Calculated outward shift of the neighbours, density of states near the Fermi level and maximum shift of a host atom for point defects in crystals that contain hafnium

The table gives outward shift of the neighbours, density of states near the Fermi level and maximum shift of a host atom for 15 point defects in crystals that contain hafnium, calculated with r2SCAN in the unnamed plane-wave code.

| crystal | crystal structure | defect | mean outward shift of neighbours (Å) | DOS within 0.4 eV of the Fermi level (states/eV per atom) | max. shift of a host atom (Å) |
|---|---|---|---|---|---|
| HfTi3CN3 | R3m | Ti-on-Hf antisite, cell of 32 atoms | −0.04 | 0.36 | 0.04 |
| HfNbAl6 | C2/m | Nb-on-Hf antisite, cell of 48 atoms | −0.02 | 0.23 | 0.03 |
| ZrHfTi2Si8 | Amm2 | Si vacancy (site 6 of 6), cell of 35 atoms | −0.02 | 0.27 | 0.09 |
| HfTaNbC3 | Imm2 | Nb-on-Hf antisite, cell of 30 atoms | −0.01 | 0.29 | 0.03 |
| ZrHf | WC type | Hf vacancy, cell of 35 atoms | −0.01 | 0.90 | 0.03 |
| HfPd3 | P6_3/mmc | Pd-on-Hf antisite (site 2 of 2), cell of 32 atoms | 0.00 | 0.27 | 0.05 |
| Zr4Hf | P-6m2 | Zr-on-Hf antisite, cell of 40 atoms | 0.01 | 0.99 | 0.01 |
| Hf3GaC | Cmcm | C vacancy, cell of 29 atoms | 0.04 | 0.54 | 0.06 |
| ZrHfSbAs | P6_3mc | Sb vacancy, cell of 31 atoms | 0.05 | 0.39 | 0.07 |
| Hf4BN3 | Pm-3m | N vacancy, cell of 31 atoms | 0.07 | 0.26 | 0.08 |
| HfN | I4/mmm | Hf vacancy, +0.75% biaxial strain in the (001) plane, cell of 31 atoms | 0.07 | 0.28 | 0.08 |
| ZrHfC2 | R-3m | Hf vacancy, +1% biaxial strain in the (0001) plane, cell of 31 atoms | 0.11 | 0.28 | 0.11 |
| ZrHfN2 | Pm | Hf vacancy (site 3 of 3), cell of 23 atoms | 0.12 | 0.25 | 0.13 |
| CaMgHf2P4 | P4/mmm | Ca-on-Hf antisite, cell of 64 atoms | 0.14 | 0.25 | 0.21 |
| HfMoN2 | P-6m2 | Mo vacancy, cell of 31 atoms | 0.18 | 0.45 | 0.33 |

Crystals with a larger outward shift of the neighbours mostly have a larger maximum shift of a host atom as well. The Zr-on-Hf antisite in Zr4Hf and the Si vacancy in ZrHfTi2Si8 go against this tendency. The outward shift of the neighbours of the Zr-on-Hf antisite in Zr4Hf is 0.01 Å and that of the Si vacancy in ZrHfTi2Si8 is −0.02 Å, but the maximum shift of a host atom of the Zr-on-Hf antisite in Zr4Hf, 0.01 Å, is smaller than that of the Si vacancy in ZrHfTi2Si8, 0.09 Å. The largest outward shift of the neighbours is that of the Mo vacancy in HfMoN2, at 0.18 Å, and the smallest is that of the Ti-on-Hf antisite in HfTi3CN3, at −0.04 Å.